Table of densities of states near the Fermi level for crystals of space group P4/mmm

We calculated the densities of states near the Fermi level of 8 crystals of space group P4/mmm with LDA+U. The runs were done in GPAW. The table shows the results. The geometries used here were relaxed with another method, PBEsol. The mean atomic mass is not a calculated result. It follows from the formula.

```
crystal,DOS within 0.2 eV of the Fermi level (states/eV per atom),mean atomic mass (u)
CoRuBi2O6,0.6,67
La2AlFeO6,0.0,46
VTeF2,0.3,54
TaTeF2,0.5,87
La2TiNiO6,0.0,48
FeRuBi2O6,0.4,67
NbTeF2,0.6,65
La2NiBiO6,0.1,64
```

Crystals with a higher mean atomic mass mostly have a higher density of states near the Fermi level. Compare TaTeF2 and CoRuBi2O6. TaTeF2 has a higher mean atomic mass, 87 u against 67 u. Yet its density of states near the Fermi level is lower, 0.5 states/eV per atom against 0.6 states/eV per atom. Consider VTeF2 0.3 states/eV per atom, NbTeF2 0.6 states/eV per atom, TaTeF2 0.5 states/eV per atom. One element goes down a group from each crystal to the next. The density of states near the Fermi level does not change in one direction. Compare NbTeF2 (mean atomic mass 65 u) with La2NiBiO6 (mean atomic mass 64 u). The mean atomic mass is nearly the same. The density of states near the Fermi level is not: 0.6 states/eV per atom against 0.1 states/eV per atom.